## Point defects in crystals that contain tantalum compared by change in volume per atom, density of states near the Fermi level and distance to the site's neighbours

The table below lists the change in volume per atom, density of states near the Fermi level and distance to the site's neighbours of 8 point defects in crystals that contain tantalum, as calculated with PBEsol in the unnamed code.

| crystal | crystal structure | defect | change in volume (%) | DOS within 0.4 eV of the Fermi level (states/eV per atom) | mean distance to neighbours (Å) |
|---|---|---|---|---|---|
| TaNbN2 | P-6 | 5.56% C | 0.26 | 0.101 | 2.1345 |
| TaN | WC type | 25% Hf, −2.4% biaxial strain in the (0001) plane | 0.47 | 0.323 | 2.2151 |
| TiTaC | Imma | 25% Sc | 2.76 | 0.572 | 2.2279 |
| Ta3SiC2 | P6_3/mmc | 25% B | 1.29 | 0.398 | 2.2397 |
| Ta2F | Fmmm | S-doped, cell of 36 atoms | 1.07 | 0.658 | 2.2680 |
| Ta2NbC3 | Immm | S-doped, cell of 30 atoms | 2.95 | 0.346 | 2.4468 |
| TaNbCo3Cu3 | P-6m2 | 16.7% Mn | -0.72 | 0.692 | 2.5618 |
| Ta | bcc | 6.25% Y | 2.65 | 1.329 | 2.9503 |

With 2.9503 Å, Ta with 6.25% Y shows the largest distance to the site's neighbours of the set, while TaNbN2 with 5.56% C, with 2.1345 Å, shows the smallest. Taken as a whole, the data suggest that a higher density of states near the Fermi level is usually accompanied by a larger distance to the site's neighbours. TiTaC with 25% Sc and S-doped Ta2NbC3 illustrate that the relation is not strict: TiTaC with 25% Sc has the higher density of states near the Fermi level of the two (0.572 states/eV per atom against 0.346 states/eV per atom), yet the smaller distance to the site's neighbours (2.2279 Å against 2.4468 Å).